### Calculated maximum shift of a host atom and defect formation energy for point defects in crystals that contain lead

For this exercise we calculated the maximum shift of a host atom and defect formation energy of 13 point defects in crystals that contain lead with PBE, using the unnamed code, and collected the results in the table.

| crystal | crystal structure | defect | max. shift of a host atom (Å) | defect formation energy (eV) |
|---|---|---|---|---|
| Ba3HfPb2O9 | P4/mmm | Pb vacancy, cell of 29 atoms | 0.25 | 7.506 |
| ZrTi2Pb3O9 | Cmm2 | O vacancy (next to 1 Ti), cell of 29 atoms | 0.36 | 5.023 |
| Ba2TiPbO6 | P4mm | Pb-on-Ba antisite, cell of 40 atoms | 0.12 | 3.988 |
| CrPb2O5 | C2/m | Pb vacancy (3-fold site), cell of 31 atoms | 0.93 | 3.819 |
| PbS | rock salt | S interstitial, cell of 33 atoms | 1.00 | 2.856 |
| Na2Au2GePb | Cm | B interstitial, cell of 25 atoms | 0.40 | 1.967 |
| CdPb5Te6 | C2/m | Pb vacancy (site 1 of 3), cell of 23 atoms | 0.24 | 1.934 |
| Ge3Pb | P-4m2 | Pb vacancy, cell of 31 atoms | 0.67 | 1.760 |
| SiGe2Pb | Pmn2_1 | Ge vacancy (next to 1 Pb and 3 Si), cell of 31 atoms | 2.07 | 1.302 |
| CdPbTe2 | R-3m | Pb interstitial, cell of 29 atoms | 2.79 | 1.285 |
| Ti6GaPb | P-6m2 | Ga-on-Ti antisite (site 1 of 2), cell of 24 atoms | 0.14 | -0.141 |
| PbSe | rock salt | F interstitial, cell of 33 atoms | 0.27 | -1.728 |
| ZnPb | CsCl type | O interstitial, cell of 33 atoms | 0.75 | -1.884 |

The maximum shift of a host atom is largest for the Pb interstitial in CdPbTe2, at 2.79 Å, and smallest for the Pb-on-Ba antisite in Ba2TiPbO6, at 0.12 Å. Sorting the crystals by defect formation energy does not bring any order into the maximum shift of a host atom.